For this exercise I calculated the band gaps of 10 crystals of three elements with revPBE+D3(BJ), running VASP, and collected the results in the table below. All calculations start from structures relaxed with another method, r2SCAN. The formula alone fixes the mean atomic mass, so this column does not depend on the calculations.

| crystal | band gap (eV) | mean atomic mass (u) |
|---|---|---|
| ZnSnSb2 (I-42d) | 0.000 | 107 |
| GeSn2C (Cm) | 0.000 | 81 |
| NaBiS2 (R-3m) | 1.546 | 74 |
| CsGaS2 (C2/c) | 3.428 | 67 |
| ZnCd2S3 (Imm2) | 1.435 | 64 |
| MgZnSe2 (R-3m) | 0.416 | 62 |
| GaAlAs2 (Cm) | 1.239 | 62 |
| ZnCd2O3 (Imm2) | 0.000 | 56 |
| GaAlP2 (Cm) | 1.682 | 40 |
| Al2PN (R3m) | 0.000 | 25 |

Sorting the table by mean atomic mass does not bring the band gap values into any recognizable order.